## Crystals that contain oxygen: calculated minimum direct gaps

We calculated the minimum direct gaps of 11 crystals that contain oxygen using revPBE as implemented in FLEUR MaX-R8.1, and the results are collected in the following table. Structural relaxation preceded these calculations and was done with PBEsol. Unlike the other columns, the mean atomic mass was obtained from the formula rather than from the calculations.

\begin{tabular}{lrr}
\hline
crystal & mean atomic mass (u) & minimum direct gap (eV) \\
\hline
Mg3ZnO4 (P4/mmm) & 25.3 & 3.663 \\
BaZrO3 (cubic perovskite) & 55.3 & 3.473 \\
Ga2O3 (R-3c) & 37.5 & 3.066 \\
MgZnO2 (C2/m) & 30.4 & 2.430 \\
LaOF (P4/nmm) & 58.0 & 2.417 \\
Sr2MgMoO6 (I4/m) & 39.1 & 2.344 \\
CaMoSnO6 (P312) & 39.0 & 2.268 \\
TiO2 (P4\_2/mnm) & 26.6 & 1.908 \\
WO3 (ReO3 type) & 58.0 & 1.702 \\
GeO2 (rutile) & 34.9 & 1.675 \\
SnO2 (rutile) & 50.2 & 1.044 \\
\hline
\end{tabular}

The largest minimum direct gap in the table is found for Mg3ZnO4, at 3.663 eV, and the smallest for SnO2, at 1.044 eV. The data do not reveal a clear dependence of the mean atomic mass on the minimum direct gap. MgZnO2 and LaOF are almost equal in minimum direct gap, at 2.430 eV and 2.417 eV, but their mean atomic masses of 30.4 u and 58.0 u are clearly distinct.